The table lists the calculated volume per atom, density of states near the Fermi level and density of 20 crystals that contain boron, obtained with PBE in VASP 6.6.1.

```
crystal,structure,volume per atom (Å³),DOS within 0.2 eV of the Fermi level (states/eV per atom),density (g/cm³)
CoPtB2,Pmn2_1,9.6,0.41,11.88
TaGe2B,R3m,16.3,0.77,8.58
MoB,I4_1/amd,10.4,0.34,8.52
Ag2B,rutile,15.8,0.37,7.95
FeCoB2,Pmn2_1,7.9,0.60,7.20
FeReB8,C2/m,7.9,0.24,6.86
MnB,Pnma,8.3,0.49,6.55
Cr3GaB4,Pmmm,8.8,0.58,6.35
InB2Sb3,P3m1,23.5,0.37,5.90
InGeB4,Pmmm,11.2,0.29,5.71
In3BSb4,Pm,31.2,0.11,5.60
In3B2Sb4P,R3m,26.8,0.14,5.47
LiAgB2C2,P-3m1,8.9,0.09,5.01
AlBSb2,R3m,24.2,0.05,4.82
InB4PN4,R3m,8.8,0.12,4.60
AlBAs2,C2/m,18.6,0.11,4.19
AlBSbP,Pmm2,19.3,0.30,4.09
InB2P3,P3m1,16.2,0.23,3.91
YMg2B6,Cmmm,10.5,0.19,3.55
Al2B2AsN3,Amm2,12.6,0.13,3.16
```

A higher density mostly goes with a higher density of states near the Fermi level. One exception is In3BSb4, whose density (5.60 g/cm³) is higher than that of AlBSbP (4.09 g/cm³) while its density of states near the Fermi level (0.11 states/eV per atom) is lower than that of AlBSbP (0.30 states/eV per atom). TaGe2B and MoB have nearly the same density (8.58 g/cm³ and 8.52 g/cm³) but clearly different values of density of states near the Fermi level (0.77 states/eV per atom and 0.34 states/eV per atom). Among these crystals, TaGe2B has the highest density of states near the Fermi level, at 0.77 states/eV per atom, and AlBSb2 the lowest density of states near the Fermi level, at 0.05 states/eV per atom. Crystals that contain aluminium (4 in the table) average 0.15 states/eV per atom in density of states near the Fermi level, the others 0.33 states/eV per atom.